The table lists the effective electron masses of 14 crystals that contain gallium, calculated with PBEsol in GPAW. Unlike the other columns, the mean atomic mass came from the formula rather than from the calculations.

```
crystal	electron mass (mₑ)	mean atomic mass (u)
BaGa2As2 (P2_1/c)	0.342	85.3
AlGaHgS4 (P2)	0.214	60.8
Ca2GaAgTe4 (I-42m)	0.182	96.0
AlGaSe3 (Cm)	0.182	66.7
GaIn3Cd2S8 (C2)	0.180	64.0
Ga2AsP (Cm)	0.153	61.3
Al2Ga2SbAs3 (Fmm2)	0.129	67.5
AlGaInP3 (P3m1)	0.116	50.7
Al5GaSbAs5 (Pm)	0.107	58.4
Al3GaSb3As (Cm)	0.060	73.9
Al4Ga4SbAs7 (Pm)	0.058	64.6
Al2Ga3Sb3As2 (Cm)	0.042	77.8
Al2GaIn2Sb5 (Cm)	0.030	96.2
Al2Ga2BiAs3 (Fmm2)	0.028	78.4
```

Across the table, the effective electron mass ranged from 0.028 mₑ for Al2Ga2BiAs3 to 0.342 mₑ for BaGa2As2. Sorting by the mean atomic mass did not bring the effective electron mass into any clear order here. The mean atomic mass hardly differed between Ca2GaAgTe4 (96.0 u) and Al2GaIn2Sb5 (96.2 u), while the effective electron mass did: 0.182 mₑ against 0.030 mₑ. For the 10 entries that contain aluminium, the mean effective electron mass came to 0.097 mₑ. For the others it came to 0.214 mₑ.